Results for crystals that contain sulfur: Young's modulus, elastic constant C33 and elastic constant C13

The table lists 9 crystals that contain sulfur with their Young's modulus, elastic constant C33 and elastic constant C13, all calculated with AM05 in VASP.

| crystal | structure | Young's modulus (GPa) | C33 (GPa) | C13 (GPa) |
|---|---|---|---|---|
| SrMgS2 | P4/mmm | 94 | 129.1 | 24.05 |
| CdS | wurtzite | 50 | 94.0 | 41.59 |
| MgS | wurtzite | 50 | 77.3 | 41.76 |
| ZnS | wurtzite | 90 | 146.4 | 43.18 |
| Mg2SeS | P-4m2 | 47 | 63.0 | 44.67 |
| Hg2SeS | P-4m2 | 43 | 63.7 | 46.19 |
| Cd2SeS | P-4m2 | 47 | 67.4 | 47.19 |
| Cd2PbSe2S | P-3m1 | 71 | 98.1 | 49.45 |
| Zn2SeS | P-4m2 | 82 | 95.9 | 55.51 |

Of the crystals in the table, SrMgS2 has the highest Young's modulus, 94 GPa, and Hg2SeS the lowest, 43 GPa. On the whole, the Young's modulus rises with the elastic constant C33: where the elastic constant C33 is higher, the Young's modulus tends to be higher too. This does not hold for ZnS against SrMgS2. With 146.4 GPa its elastic constant C33 is higher than the 129.1 GPa of SrMgS2, but its Young's modulus is lower: 90 GPa compared with 94 GPa.